Computed Young's modulus and maximum zone-centre phonon frequency without LO shift for crystals that contain copper

All entries are calculated values: the Young's modulus and maximum zone-centre phonon frequency without LO shift of 12 crystals that contain copper, computed with EAM using LAMMPS.

| crystal | Young's modulus (GPa) | max. phonon at Γ, no LO shift (cm⁻¹) |
|---|---|---|
| Mg2Cu3Au (R-3m) | 88.2 | 258.08 |
| Co2Cu2Ag (R3m) | 107.7 | 274.09 |
| Co2Ni3Cu2 (Cm) | 188.3 | 305.50 |
| Co2Cu3 (Immm) | 150.2 | 287.86 |
| CoCuAg2 (Ama2) | 92.5 | 214.86 |
| CoNi2Cu (Cmmm) | 197.3 | 315.13 |
| Ti4NiCu5 (P4/mmm) | 91.1 | 259.46 |
| CoCu2Ag (R-3m) | 93.3 | 267.39 |
| Al5Cu (Cmmm) | 151.0 | 407.10 |
| Fe2CoCu (P2/m) | 104.9 | 290.56 |
| Cu7Pd (Pmm2) | 93.8 | 254.70 |
| TaCu2 (P6/mmm) | 140.0 | 247.17 |

No crystal in the table exceeds the Young's modulus of CoNi2Cu (197.3 GPa), and none falls below that of Mg2Cu3Au (88.2 GPa). Maximum zone-centre phonon frequency without LO shift and Young's modulus are positively correlated in this set: crystals whose maximum zone-centre phonon frequency without LO shift is higher mostly have a higher Young's modulus. The trend does not hold for CoCu2Ag and TaCu2. Although the maximum zone-centre phonon frequency without LO shift of CoCu2Ag, 267.39 cm⁻¹, is higher than that of TaCu2, 247.17 cm⁻¹, the Young's modulus of CoCu2Ag (93.3 GPa) is lower than that of TaCu2 (140.0 GPa). Co2Cu3 and Fe2CoCu have nearly the same maximum zone-centre phonon frequency without LO shift (287.86 cm⁻¹ and 290.56 cm⁻¹) but clearly different Young's moduli (150.2 GPa and 104.9 GPa). Among the entries, 3 crystals contain nickel. Their mean Young's modulus is 158.9 GPa, against 113.5 GPa for the rest of the table.